Calculated maximum atomic spin moment and density of states near the Fermi level of point defects in crystals that contain nickel

Each row of the table belongs to one of 14 point defects in crystals that contain nickel and gives maximum atomic spin moment and density of states near the Fermi level, calculated with PBE in SIESTA 5.4.2. The crystal structures were relaxed beforehand with another method, PBEsol.

| crystal | crystal structure | defect | max. spin moment of an atom (μB) | DOS within 0.4 eV of the Fermi level (states/eV per atom) |
|---|---|---|---|---|
| MnCoNi6 | P4/mmm | Ni vacancy (next to 4 Co and 8 Ni), cell of 31 atoms | 3.37 | 1.130 |
| MnFe2Ni5 | Cmmm | 25% Al | 2.93 | 0.889 |
| Fe2Co3Ni3 | P4mm | 16.7% Zn | 2.65 | 0.851 |
| FeNi | R-3m | Ni vacancy, cell of 31 atoms | 2.62 | 1.014 |
| YNi5 | P6/mmm | 10% Fe | 2.52 | 1.094 |
| Fe2CoNi | P4/mmm | 12.5% Ga | 2.51 | 0.945 |
| NiO | rock salt | Sb-doped, cell of 32 atoms | 1.50 | 0.498 |
| FeNiP | P-62m | 11.1% As | 1.47 | 0.634 |
| CdNiO2 | R-3m | Ni vacancy, cell of 27 atoms | 1.30 | 0.346 |
| CdNi2O4 | I4_1/a | Al-doped, cell of 28 atoms | 0.92 | 0.404 |
| Ni4Si3Ge | Pm | Mn-doped, cell of 32 atoms | 0.84 | 0.314 |
| NiS2 | Pa-3 | S vacancy, cell of 23 atoms | 0.52 | 0.688 |
| Al5Co2Ni2Ir | R3m | 5% Sn | 0.48 | 0.547 |
| Al4CoNi3 | P4/mmm | 8.33% Pt, +1.5% biaxial strain in the (001) plane | 0.47 | 0.518 |

In most cases, the maximum atomic spin moment is larger where the density of states near the Fermi level is higher. Against the trend, the maximum atomic spin moment of the S vacancy in NiS2 (0.52 μB) is smaller than that of Sb-doped NiO (1.50 μB), even though the density of states near the Fermi level of the S vacancy in NiS2 is higher, 0.688 states/eV per atom against 0.498 states/eV per atom. At the top of the range, the Ni vacancy in MnCoNi6 reaches a maximum atomic spin moment of 3.37 μB. At the bottom stands Al4CoNi3 with 8.33% Pt with 0.47 μB.